# Crystals of space group R-3m compared by elastic constant C44 and Poisson's ratio

We calculated the elastic constant C44 and Poisson's ratio of 15 crystals of space group R-3m. The method was PET-MAD-S 1.6, and the runs were done in UPET. The mean atomic mass is the exception among the columns. It follows from the formula alone.

```json
[
  {"crystal": "MgAl", "mean atomic mass (u)": 25.6, "C44 (GPa)": 31.61, "Poisson's ratio": 0.260},
  {"crystal": "MgGeN2", "mean atomic mass (u)": 31.2, "C44 (GPa)": 142.33, "Poisson's ratio": 0.202},
  {"crystal": "Sc3GaN4", "mean atomic mass (u)": 32.6, "C44 (GPa)": 113.34, "Poisson's ratio": 0.247},
  {"crystal": "CuScO2", "mean atomic mass (u)": 35.1, "C44 (GPa)": 23.48, "Poisson's ratio": 0.342},
  {"crystal": "Zr3Ge3N8", "mean atomic mass (u)": 43.1, "C44 (GPa)": 73.69, "Poisson's ratio": 0.333},
  {"crystal": "ZrHfH4", "mean atomic mass (u)": 45.6, "C44 (GPa)": 23.48, "Poisson's ratio": 0.388},
  {"crystal": "Zr5C2N3", "mean atomic mass (u)": 52.2, "C44 (GPa)": 172.23, "Poisson's ratio": 0.214},
  {"crystal": "InAgO2", "mean atomic mass (u)": 63.7, "C44 (GPa)": 7.36, "Poisson's ratio": 0.391},
  {"crystal": "MgSn2P2", "mean atomic mass (u)": 64.7, "C44 (GPa)": 30.87, "Poisson's ratio": 0.221},
  {"crystal": "ScGaAs2", "mean atomic mass (u)": 66.1, "C44 (GPa)": 17.56, "Poisson's ratio": 0.377},
  {"crystal": "AgBiO2", "mean atomic mass (u)": 87.2, "C44 (GPa)": 5.76, "Poisson's ratio": 0.413},
  {"crystal": "CsRbBr2", "mean atomic mass (u)": 94.5, "C44 (GPa)": 10.36, "Poisson's ratio": 0.264},
  {"crystal": "Ta2GeC", "mean atomic mass (u)": 111.6, "C44 (GPa)": 53.06, "Poisson's ratio": 0.324},
  {"crystal": "Pb2NCl", "mean atomic mass (u)": 116.0, "C44 (GPa)": 24.70, "Poisson's ratio": 0.384},
  {"crystal": "CdPbSe2", "mean atomic mass (u)": 119.4, "C44 (GPa)": 28.09, "Poisson's ratio": 0.319}
]
```

Zr5C2N3 has the highest elastic constant C44 here, 172.23 GPa. AgBiO2 has the lowest, 5.76 GPa. Now compare the Poisson's ratio with the elastic constant C44. Crystals whose Poisson's ratio is higher mostly have a lower elastic constant C44. This is a tendency, not a strict rule. Pb2NCl and CsRbBr2 break the pattern. The Poisson's ratio of Pb2NCl is higher: 0.384 against 0.264. But its elastic constant C44 is higher: 24.70 GPa against 10.36 GPa. Look at the 5 crystals that contain nitrogen. On average their elastic constant C44 is 105.26 GPa. For the rest it is 23.16 GPa.